### Calculated maximum shift of a host atom and defect formation energy for point defects in crystals that contain tungsten

For 9 point defects in crystals that contain tungsten, the maximum shift of a host atom and defect formation energy were calculated with rVV10 using the unnamed code, and the results are given below.

```
crystal     crystal structure                                            defect  max. shift of a host atom (Å)  defect formation energy (eV)
WMoS4                   P-3m1                  W interstitial, cell of 37 atoms                          0.325                           5.4
Hf3WSe8                  Pmm2  W-on-Hf antisite (site 3 of 3), cell of 24 atoms                          0.105                           2.8
W3MoS8                  P-6m2         W vacancy (site 1 of 2), cell of 35 atoms                          0.331                           5.2
TiWMo2Te8                Imm2                  W interstitial, cell of 25 atoms                          0.752                           1.8
TaWSe2S2                 P3m1                  S interstitial, cell of 25 atoms                          1.272                           1.6
WMo2Te4Se2              P-6m2                      Mo vacancy, cell of 35 atoms                          0.248                           2.5
W2MoS6                     Cm   W-on-S antisite (site 2 of 6), cell of 36 atoms                          0.153                           6.0
W4Te7Se                    Pm         W vacancy (site 1 of 4), cell of 23 atoms                          0.321                           2.1
TaWSe3S                  P3m1                  S interstitial, cell of 25 atoms                          1.802                           1.8
```

- Crystals with a larger maximum shift of a host atom mostly had a lower defect formation energy.
- Against this tendency, the defect formation energy of the W interstitial in WMoS4 (5.4 eV) was higher than that of the W-on-Hf antisite in Hf3WSe8 (2.8 eV), even though its maximum shift of a host atom was larger (0.325 Å against 0.105 Å).
- The W interstitial in WMoS4 and the W vacancy in W4Te7Se had nearly the same maximum shift of a host atom (0.325 Å and 0.321 Å), but their defect formation energy differed clearly (5.4 eV against 2.1 eV).
- Of all entries, the maximum shift of a host atom of the S interstitial in TaWSe3S was largest (1.802 Å), and that of the W-on-Hf antisite in Hf3WSe8 was smallest (0.105 Å).